I calculated the band gaps of 8 crystals that contain scandium with PBEsol, using SIESTA 5.4.2, and put the results in the table below. For the structures I used PBE relaxations done in advance, with a different method from the one used here. I didn't compute the mean atomic mass. It is simply worked out from the formula.

| crystal | structure | band gap (eV) | mean atomic mass (u) |
|---|---|---|---|
| YSc2N3 | Immm | 0.0 | 36.81 |
| ScGaGeSe4 | I-4m2 | 0.0 | 71.88 |
| Sc3Ga2InN6 | C2/m | 0.0 | 39.43 |
| YSc6InN8 | Pmm2 | 0.2 | 36.59 |
| ScIn3O6 | P-3m1 | 1.0 | 48.54 |
| ScNbSi2O8 | I-4m2 | 2.7 | 26.84 |
| ScAlO3 | I4/mcm | 2.7 | 23.99 |
| MgScGaO4 | R3m | 3.0 | 29.00 |

Crystals with a higher mean atomic mass mostly have a smaller band gap, though not in every case. I'd point to ScIn3O6 and YSc2N3 as one exception. The mean atomic mass is 48.54 u for ScIn3O6 and 36.81 u for YSc2N3, while the band gap is 1.0 eV for ScIn3O6 and 0.0 eV for YSc2N3, so the band gap of ScIn3O6 is larger despite its higher mean atomic mass. The 4 crystals that contain oxygen have a mean band gap of 2.4 eV, the others one of 0.1 eV. With PBEsol, calculated band gaps usually come out below the measured values.